I calculated the elastic constant C44, longitudinal speed of sound, shear modulus and elastic constant C11 of 9 crystals that contain niobium with PET-OMat-S, running UPET, and set out the values in the table below.

```
crystal             C44 (GPa)  longitudinal speed of sound (km/s)  shear modulus (GPa)  C11 (GPa)
Nb4GeC3 (P6_3/mmc)      161.8                               7.357                  136      392.3
Zr2Hf2NbN5 (R-3m)       173.3                               6.526                  131      410.6
Nb2Ru9Mo (P4/mmm)       164.6                               6.148                  122      367.0
TaNbO4 (I4_1md)          87.2                               6.992                  104      554.7
Ta3Nb5C8 (P3m1)          49.6                               6.375                   96      432.9
Nb3Co3Si2Ge (P-6)       124.9                               6.356                   91      299.6
NbCo (CsCl type)         57.7                               5.273                   45      218.5
NbMn (R-3m)              29.1                               5.256                   26      257.5
TiNb2Mo3 (P4/mmm)         9.4                               5.071                   25      282.7
```

The elastic constant C44 ranges from 9.4 GPa for TiNb2Mo3 to 173.3 GPa for Zr2Hf2NbN5. On the whole, crystals with a higher shear modulus also have a higher elastic constant C44, although the rule is not without exceptions. Consider Nb4GeC3 and Zr2Hf2NbN5. The shear modulus is 136 GPa for Nb4GeC3 and 131 GPa for Zr2Hf2NbN5, so Nb4GeC3 has the higher shear modulus. Its elastic constant C44, however, is lower: 161.8 GPa, as against 173.3 GPa.